Outward shift of the neighbours and gap between filled and empty levels of point defects in crystals that contain gallium

The table holds the outward shift of the neighbours and gap between filled and empty levels of 14 point defects in crystals that contain gallium. All values are my own calculations with PBE+D3(BJ), run in GPAW.

```
crystal     crystal structure                                                      defect  mean outward shift of neighbours (Å)  gap between filled and empty levels (eV)
GaIn3TeSe3               P3m1                                Ga vacancy, cell of 31 atoms                                −0.544                                      0.00
Ga4TeSeS2                P3m1                   S vacancy (site 1 of 2), cell of 31 atoms                                −0.133                                      0.00
GaInTe2                 P-6m2          Ga-on-Te antisite (next to 3 In), cell of 32 atoms                                −0.354                                      0.00
AlGaInAs3                P3m1        As vacancy (next to 1 Al and 3 Ga), cell of 23 atoms                                −0.222                                      0.00
Ga4Te2SeS                P3m1           Se-on-Te antisite (site 3 of 4), cell of 48 atoms                                −0.101                                      0.03
GaInTeSe                 P3m1                 Te vacancy (next to 3 Ga), cell of 31 atoms                                −0.243                                      0.11
Ga2TeSe                  P3m1                  Se vacancy (site 2 of 2), cell of 31 atoms                                −0.107                                      0.11
Ga3InSe4                 P3m1                  Se vacancy (site 2 of 4), cell of 31 atoms                                −0.169                                      0.30
Ga4Te3S                  P3m1            S-on-Te antisite (site 2 of 3), cell of 32 atoms                                −0.098                                      0.32
GaIn3Se3S                P3m1            S-on-Se antisite (site 3 of 3), cell of 32 atoms                                −0.028                                      0.49
GaTe                     C2/m                  Te vacancy (site 3 of 3), cell of 35 atoms                                −0.178                                      0.56
Ga3InSe3S                P3m1                          Se-on-S antisite, cell of 32 atoms                                 0.041                                      0.73
Ga4SeS3                  P3m1                          S-on-Se antisite, cell of 32 atoms                                −0.027                                      1.35
AlGa2AsP2                P3m1  Al-on-Ga antisite (next to 3 As and 1 P), cell of 24 atoms                                −0.013                                      1.37
```

- Where the outward shift of the neighbours is larger, the gap between filled and empty levels tends to be larger too, with some exceptions.
- The S vacancy in Ga4TeSeS2 does not fit this: its outward shift of the neighbours is larger than that of the Te vacancy in GaInTeSe (−0.133 Å against −0.243 Å), yet its gap between filled and empty levels is smaller (0.00 eV against 0.11 eV).
- Another case that does not fit is the Se-on-Te antisite in Ga4Te2SeS compared with the Te vacancy in GaTe. The outward shift of the neighbours of the Se-on-Te antisite in Ga4Te2SeS is larger (−0.101 Å for the Se-on-Te antisite in Ga4Te2SeS, −0.178 Å for the Te vacancy in GaTe), while its gap between filled and empty levels is smaller (0.03 eV for the Se-on-Te antisite in Ga4Te2SeS, 0.56 eV for the Te vacancy in GaTe).
- I get a mean outward shift of the neighbours of −0.058 Å for the 6 crystals that contain sulfur and −0.229 Å for the remaining ones.
- The Se-on-S antisite in Ga3InSe3S has the largest outward shift of the neighbours in the table, 0.041 Å, and the Ga vacancy in GaIn3TeSe3 the smallest, −0.544 Å.